### Data on density, mean nearest-neighbour distance and band gap for crystals of space group R3

Calculations with PBEsol in the unnamed code gave the density, mean nearest-neighbour distance and band gap shown here for 13 crystals of space group R3.

| crystal | density (g/cm³) | mean nearest-neighbour distance (Å) | band gap (eV) |
|---|---|---|---|
| Mg2CdHg3O6 | 7.9 | 2.0643 | 0.0 |
| Fe4SiGe3 | 8.3 | 2.3222 | 0.0 |
| Pd4Te7Se | 8.4 | 2.6758 | 0.0 |
| Pd4Si3Ge | 8.4 | 2.5461 | 0.0 |
| CrPt3Si4 | 11.5 | 2.4628 | 0.0 |
| Ru4Si3Pb | 10.0 | 2.4422 | 0.0 |
| Ni3SeO6 | 6.1 | 1.9093 | 0.0 |
| Ni3TeO6 | 6.5 | 1.9812 | 0.2 |
| Ni3SO6 | 5.6 | 1.7867 | 0.3 |
| AlInO3 | 5.8 | 1.9557 | 2.4 |
| YAlGaInO6 | 6.2 | 1.9669 | 2.8 |
| ScAl2BiO6 | 6.5 | 1.9544 | 2.9 |
| Lu2ScAlO6 | 7.4 | 2.0057 | 4.4 |

Crystals with a higher density tend to have a larger mean nearest-neighbour distance. The tendency does not hold in every case. Compare CrPt3Si4 and Pd4Te7Se: the former has the higher density (11.5 g/cm³ against 8.4 g/cm³), but its mean nearest-neighbour distance is smaller (2.4628 Å against 2.6758 Å).